### Change in volume per atom and distance to the site's neighbours calculated for point defects in crystals that contain selenium

The 12 point defects in crystals that contain selenium in the table below were treated with PBE+D3(BJ) in SIESTA, and their calculated change in volume per atom and distance to the site's neighbours are listed.

```
crystal      crystal structure                      defect  change in volume (%)  mean distance to neighbours (Å)
Cd4Te3Se                   R3m                    6.25% In                  1.43                             2.84
Ga4Te2SeS                 P3m1                      25% Sn                  0.07                             2.93
SrLa2Se2S2                  Cc                       25% P                  0.34                             3.17
MgHg2Te2Se                P3m1                      25% Ag                 −2.68                             2.69
MgHgTeSe                   R3m                    14.3% In                  0.83                             2.81
Se                      P3_121                    5.56% Sb                  0.25                             2.71
Bi3Te2Se                  P3m1                     12.5% S                 −0.46                             2.84
GaInCu2Se4                 I-4  Si-doped, cell of 32 atoms                  0.33                             2.46
Sn3Se4S2                  P3m1                      25% Bi                  3.54                             3.08
Ga2In2TeSe3               P3m1                    8.33% Cl                  0.41                             2.74
Ga2Se3                      Cc                      25% Si                  1.38                             2.42
BiAsTe2Se                  R3m                     14.3% P                 −0.98                             2.83
```

For the crystals in the table, the distance to the site's neighbours and the change in volume per atom appear to be unrelated. The largest change in volume per atom in the table is that of Sn3Se4S2 with 25% Bi (3.54 %), and the smallest is that of MgHg2Te2Se with 25% Ag (−2.68 %). Averaged over the 7 crystals that contain tellurium, the change in volume per atom is −0.20 %. For the other crystals the mean is 1.17 %.